Below are 13 selenium-doped crystals with their substitution energy and maximum gap near the Fermi level. The values were calculated with PBEsol, using Quantum ESPRESSO 7.5.

```
crystal     crystal structure                                                                defect  substitution energy (eV)  max. gap near the Fermi level (eV)
CsRbCl2                P4/mmm                                            Se-doped, cell of 32 atoms                     3.355                                 3.5
BeSiN2                 Pna2_1                                            Se-doped, cell of 64 atoms                     6.953                                 3.2
KI                       Immm  Se-doped, −2.25% biaxial strain in the (110) plane, cell of 32 atoms                     2.706                                 3.2
PbF2                     R-3m     Se-doped, −3% biaxial strain in the (111) plane, cell of 24 atoms                     5.778                                 2.9
Li3TaO4                  C2/c                                            Se-doped, cell of 32 atoms                     4.880                                 2.6
Al2CdS4                spinel                                            Se-doped, cell of 28 atoms                     0.514                                 2.2
Mg3Br4F2               I4/mmm                                            Se-doped, cell of 36 atoms                     2.319                                 2.1
Rb2Te            antifluorite                                            Se-doped, cell of 24 atoms                    −0.149                                 1.9
AlP                  wurtzite                                            Se-doped, cell of 36 atoms                     0.584                                 1.8
VTl3S4                  I-43m                                            Se-doped, cell of 32 atoms                     0.217                                 1.7
CsRbIn2Te4                 C2                                            Se-doped, cell of 32 atoms                    −0.385                                 1.5
Al6SbAsP4                  Cm                                            Se-doped, cell of 36 atoms                     0.577                                 0.9
GaIn3P4                  Amm2  Se-doped, +2.25% biaxial strain in the (001) plane, cell of 32 atoms                     0.060                                 0.3
```

Crystals with a higher substitution energy mostly have a larger maximum gap near the Fermi level as well, though not without exceptions. An exception is Se-doped Al6SbAsP4: its substitution energy is higher than that of Se-doped Rb2Te (0.577 eV against −0.149 eV), yet its maximum gap near the Fermi level is smaller (0.9 eV against 1.9 eV). The maximum gap near the Fermi level ranges from 0.3 eV for Se-doped GaIn3P4 to 3.5 eV for Se-doped CsRbCl2. These are neutral defects. The reference for the exchanged atoms is the pure elements.